This table presents the work function, density of states near the Fermi level, mean nearest-neighbour distance and surface energy of 12 films with (001) faces. The values were computed with PBE using Quantum ESPRESSO.

| crystal | crystal structure | film | work function (eV) | DOS within 0.2 eV of the Fermi level (states/eV per atom) | mean nearest-neighbour distance (Å) | surface energy (J/m²) |
|---|---|---|---|---|---|---|
| Ni3Au2Sn2(001) | C2/m | 5.0 Å | 4.343 | 0.65 | 2.56 | 0.839 |
| TiN(001) | rock salt | 12.7 Å | 2.915 | 0.37 | 2.07 | 1.222 |
| InP(001) | rock salt | 11.1 Å | 4.621 | 0.51 | 2.72 | 0.322 |
| Ti(001) | fcc | 8.2 Å | 3.986 | 1.71 | 2.76 | 1.610 |
| In(001) | bcc | 5.7 Å | 4.004 | 0.60 | 3.28 | 0.411 |
| Nb4AlTe8(001) | F-43m | 16.9 Å | 4.784 | 0.53 | 2.70 | 0.247 |
| ZrSi2(001) | Cmcm | 5.5 Å | 4.281 | 0.52 | 2.54 | 1.621 |
| HfP(001) | rock salt | 7.9 Å | 3.646 | 0.45 | 2.53 | 0.728 |
| RhRu3(001) | Cmcm | 4.3 Å | 5.024 | 1.50 | 2.53 | 2.418 |
| ZrTi2N3(001) | Immm | 9.3 Å | 3.362 | 0.37 | 2.10 | 2.683 |
| Au(001) | fcc | 4.2 Å | 5.396 | 0.33 | 2.90 | 0.919 |
| Al5Cd(001) | P2/m | 21.6 Å | 4.047 | 0.44 | 2.87 | 0.812 |

In these data the work function shows no consistent dependence on the density of states near the Fermi level. The density of states near the Fermi level is highest for Ti(001), with 1.71 states/eV per atom, and lowest for Au(001), with 0.33 states/eV per atom.